### Table of minimum direct gap and formation energy for crystals of three elements

The table lists 7 crystals of three elements. For each one it gives the minimum direct gap and formation energy. All values were calculated with rev-vdW-DF2 in VASP 6.6.1.

```
crystal,structure,minimum direct gap (eV),formation energy (eV/atom)
HfGeO4,P-4m2,1.056,-2.56
ZrHfSe4,P-3m1,1.032,-1.36
B2SeC,P3m1,3.316,0.25
MgTiS3,P4mm,1.222,-1.16
W4TeS7,R3m,1.513,-0.84
Zn3CS,R32,1.423,0.07
MgCu2F12,P-4m2,0.187,-1.32
```

Compare the minimum direct gap and formation energy columns. Mostly, where the minimum direct gap is larger, the formation energy is higher too. Not all crystals follow it. HfGeO4 has a larger minimum direct gap than MgCu2F12, 1.056 eV versus 0.187 eV. Its formation energy, however, is lower: -2.56 eV/atom versus -1.32 eV/atom. The formation energy spans from -2.56 eV/atom for HfGeO4 to 0.25 eV/atom for B2SeC.